Distance to the site's neighbours and change in volume per atom across a set of tantalum-doped crystals

For 11 tantalum-doped crystals, we collect here the distance to the site's neighbours and change in volume per atom as calculated with PBE+D3(BJ) using the unnamed plane-wave code.

| crystal | crystal structure | defect | mean distance to neighbours (Å) | change in volume (%) |
|---|---|---|---|---|
| Mo4Te3S5 | P3m1 | Ta-doped, cell of 48 atoms | 2.74 | 0.043 |
| HfSe2 | CdI2 type | Ta-doped, cell of 27 atoms | 2.60 | -2.188 |
| NbSnSeS3 | P3m1 | Ta-doped, cell of 24 atoms | 2.50 | 0.225 |
| HfNbS4 | P-3m1 | Ta-doped, cell of 24 atoms | 2.48 | 0.134 |
| NbMoS4 | P-6m2 | Ta-doped, cell of 24 atoms | 2.45 | 0.164 |
| VWS4 | P-6m2 | Ta-doped, cell of 24 atoms | 2.43 | 1.173 |
| TiSnSe2S2 | P3m1 | Ta-doped, cell of 24 atoms | 2.54 | -0.103 |
| NbWO4 | P-6m2 | Ta-doped, cell of 24 atoms | 2.04 | 0.176 |
| LuNbSe4 | P-6m2 | Ta-doped, −1% biaxial strain in the (0001) plane, cell of 24 atoms | 2.60 | 0.122 |
| NbWTe2Se2 | P3m1 | Ta-doped, cell of 24 atoms | 2.67 | 0.155 |
| HfTiTe4 | P-3m1 | Ta-doped, cell of 24 atoms | 2.81 | -1.605 |

Broadly, crystals with a larger change in volume per atom tend to have a smaller distance to the site's neighbours. Ta-doped NbWTe2Se2 does not fit this tendency: its change in volume per atom is larger than that of Ta-doped TiSnSe2S2 (0.155 % against -0.103 %), yet its distance to the site's neighbours is larger (2.67 Å against 2.54 Å). At one end of the range sits Ta-doped VWS4, with a change in volume per atom of 1.173 %. At the other end is Ta-doped HfSe2, with -2.188 %. The 3 crystals that contain hafnium have a mean change in volume per atom of -1.220 %, compared with 0.244 % for the rest.